# Computed density, volume per atom, effective electron mass and effective hole mass for crystals that contain tellurium

The table below lists the density, volume per atom, effective electron mass and effective hole mass of 10 crystals that contain tellurium, which I calculated with r2SCAN in GPAW 26.7.0.

<table>
<tr><th>crystal</th><th>structure</th><th>density (g/cm³)</th><th>volume per atom (Å³)</th><th>electron mass (mₑ)</th><th>hole mass (mₑ)</th></tr>
<tr><td>CaTe</td><td>rock salt</td><td>4.27</td><td>32.596</td><td>0.37</td><td>0.355</td></tr>
<tr><td>Zn5HgTe6</td><td>Cm</td><td>6.10</td><td>29.328</td><td>0.09</td><td>0.201</td></tr>
<tr><td>Al2GaIn5Te8</td><td>C2</td><td>5.59</td><td>31.929</td><td>0.35</td><td>0.289</td></tr>
<tr><td>InAgTeS</td><td>I2_12_12_1</td><td>5.50</td><td>28.872</td><td>0.09</td><td>0.234</td></tr>
<tr><td>ZnCdTe2</td><td>R3m</td><td>5.69</td><td>31.569</td><td>0.10</td><td>0.226</td></tr>
<tr><td>Zn3CdTe2S2</td><td>Cmm2</td><td>5.19</td><td>25.109</td><td>0.15</td><td>0.291</td></tr>
<tr><td>ZnCdTe2</td><td>P-4m2</td><td>5.70</td><td>31.514</td><td>0.10</td><td>0.217</td></tr>
<tr><td>Cs2TeBr6</td><td>Fm-3m</td><td>4.28</td><td>37.600</td><td>0.46</td><td>1.718</td></tr>
<tr><td>Zn4TeSe2S</td><td>P3m1</td><td>5.19</td><td>23.139</td><td>0.14</td><td>0.315</td></tr>
<tr><td>Na2Li2TeSe</td><td>R3m</td><td>2.93</td><td>25.181</td><td>0.28</td><td>0.675</td></tr>
</table>

In this set, the density is highest for Zn5HgTe6 and lowest for Na2Li2TeSe. Crystals with a larger effective hole mass tend to have a lower density, although the trend is not without exceptions. The tendency does not hold for Al2GaIn5Te8 and InAgTeS. The effective hole mass of Al2GaIn5Te8 is larger (0.289 mₑ, against 0.234 mₑ for InAgTeS). Its density is higher (5.59 g/cm³, against 5.50 g/cm³). The mean density is 5.57 g/cm³ among the 5 crystals that contain zinc and 4.51 g/cm³ among the others.